Work function and density of states near the Fermi level across a set of sheets that contain tellurium

Calculated values of work function and density of states near the Fermi level for 14 sheets that contain tellurium are collected in the table. The calculations used PBE in SIESTA.

```
crystal	work function (eV)	DOS within 0.2 eV of the Fermi level (states/eV per atom)
HfSnTe2Se2	5.55	0.26
LaTe3	5.28	0.24
YTe3	4.97	0.25
GaSbTe3	4.96	0.38
TiWTe4	4.95	0.68
HfTiPTe2	4.93	0.43
HfMnPTe2	4.86	0.40
HfMoTe2Se2	4.86	0.65
NbMoTe4	4.79	0.42
WSnTe4	4.78	0.51
Cd2TeSe	4.74	0.21
HfTe2	4.70	0.22
ReWTe4	4.29	0.34
PtWTe4	4.11	0.80
```

- The density of states near the Fermi level is highest for PtWTe4 (0.80 states/eV per atom) and lowest for Cd2TeSe (0.21 states/eV per atom).
- The work function does not follow the density of states near the Fermi level in any clear way across these crystals.
- On average, the density of states near the Fermi level is 0.58 states/eV per atom for the 4 crystals that contain tungsten and 0.35 states/eV per atom for the others.